# Films with (0001) faces compared by work function, density of states near the Fermi level and surface energy

This table covers 8 films with (0001) faces. It shows work function, density of states near the Fermi level and surface energy. Each value is a PBE result from VASP.

| crystal | crystal structure | film | work function (eV) | DOS within 0.2 eV of the Fermi level (states/eV per atom) | surface energy (J/m²) |
|---|---|---|---|---|---|
| Li2AuP(0001) | P6_3/mmc | 7.8 Å | 1.812 | 0.088 | 0.4 |
| Al3Pt2(0001) | P-3m1 | 5.2 Å | 4.408 | 0.317 | 1.4 |
| TaGe2(0001) | P6_222 | 9.1 Å | 4.363 | 0.642 | 1.7 |
| NbGe2(0001) | P6_222 | 9.1 Å | 4.211 | 0.872 | 1.7 |
| Hf3Sb(0001) | P6_3/mmc | 7.7 Å | 4.028 | 1.098 | 1.2 |
| Fe2Ni9Pt(0001) | P-3m1 | 12.4 Å | 5.034 | 1.151 | 2.1 |
| Ir(0001) | hcp | 20.0 Å | 5.572 | 1.361 | 2.2 |
| Ti(0001) | hcp | 20.9 Å | 4.401 | 1.371 | 2.0 |

Density of states near the Fermi level and surface energy tend to move together. Where the density of states near the Fermi level is higher, the surface energy is mostly higher. One exception is Hf3Sb(0001) compared with TaGe2(0001). The density of states near the Fermi level of Hf3Sb(0001) is higher (1.098 states/eV per atom against 0.642 states/eV per atom). Its surface energy, 1.2 J/m², is still lower than the 1.7 J/m² of TaGe2(0001). At the top of the range is Ti(0001), with the highest density of states near the Fermi level: 1.371 states/eV per atom. At the bottom is Li2AuP(0001), with 0.088 states/eV per atom.